This record gives calculated change in volume per atom, distance to the site's neighbours and density of states near the Fermi level for 16 point defects in crystals that contain tin. The calculations were run in SIESTA 5.4.2 with LDA.

| crystal | crystal structure | defect | change in volume (%) | mean distance to neighbours (Å) | DOS within 0.4 eV of the Fermi level (states/eV per atom) |
|---|---|---|---|---|---|
| Au5Sn | R32 | 20% Ga | 2.0 | 3.0084 | 0.311 |
| Si5Ge4Sn | R3m | 8.33% Sb | 1.6 | 2.5984 | 0.173 |
| GeSn3C2 | P3m1 | 25% B | 1.5 | 2.2512 | 0.161 |
| Ge7Sn3 | Cm | 16.7% Sb | 1.3 | 2.7418 | 0.157 |
| Ag2AuSn | P3m1 | 5.56% Cd | 0.6 | 2.9946 | 0.332 |
| SnO | P4/nmm | 25% Tl | 0.4 | 2.4468 | 0.177 |
| GeSn | zinc blende | 25% In | -0.3 | 2.6127 | 0.304 |
| YSn3 | Cu3Au type | 12.5% Hf | -0.9 | 3.2009 | 0.494 |
| Ge3Sn | R3m | 16.7% P | -1.4 | 2.4440 | 0.181 |
| Mg6SnAs | Amm2 | 4.17% Ag | -1.4 | 3.0504 | 0.349 |
| TiSnSe2S2 | P3m1 | 25% P | -1.7 | 2.6544 | 0.331 |
| Si3Sn | C2/m | 12.5% Ga | -1.8 | 2.4606 | 0.155 |
| Ni3Sn2S2 | R-3m | 25% As | -2.0 | 2.6892 | 0.476 |
| Sn4Te3S5 | Cm | 12.5% Al | -2.0 | 2.5379 | 0.301 |
| SiSn | R-3m | 12.5% Al | -3.2 | 2.5469 | 0.214 |
| NbSnS2 | P6_3/mmc | 25% O | -8.3 | 2.1756 | 0.294 |

YSn3 with 12.5% Hf came out with the highest density of states near the Fermi level, 0.494 states/eV per atom. At the other end, Si3Sn with 12.5% Ga gave 0.155 states/eV per atom. As a rule, where the density of states near the Fermi level was higher, the distance to the site's neighbours was larger too. The trend did not hold for Sn4Te3S5 with 12.5% Al compared with Ge7Sn3 with 16.7% Sb. Although Sn4Te3S5 with 12.5% Al had the higher density of states near the Fermi level (0.301 states/eV per atom versus 0.157 states/eV per atom), its distance to the site's neighbours (2.5379 Å) was smaller than that of Ge7Sn3 with 16.7% Sb (2.7418 Å). A mean density of states near the Fermi level of 0.195 states/eV per atom was found for the 5 crystals that contain germanium, compared with 0.312 states/eV per atom for the remainder.